# Calculated volume per atom and bulk modulus of crystals of space group P4/nmm

For 9 crystals of space group P4/nmm, the table gives volume per atom and bulk modulus as calculated with PBEsol in the unnamed code.

| crystal | volume per atom (Å³) | bulk modulus (GPa) |
|---|---|---|
| BaAl2 | 28.2 | 29 |
| ThPTe | 25.3 | 86 |
| MgSnP | 22.3 | 59 |
| NaAlSi | 20.5 | 42 |
| SiSnS | 19.9 | 52 |
| AlAgSi | 16.8 | 87 |
| KLaZrO4 | 15.7 | 91 |
| ZrWN | 14.2 | 179 |
| NiSiGe | 14.1 | 140 |

The bulk modulus mostly falls as the volume per atom rises: a larger volume per atom tends to mean a lower bulk modulus. Compare ThPTe with NaAlSi: volume per atom 25.3 Å³ against 20.5 Å³, bulk modulus 86 GPa against 42 GPa. The volume per atom of ThPTe is larger, and still its bulk modulus is higher. At 28.2 Å³, the volume per atom of BaAl2 is the largest in the table. At 14.1 Å³, that of NiSiGe is the smallest.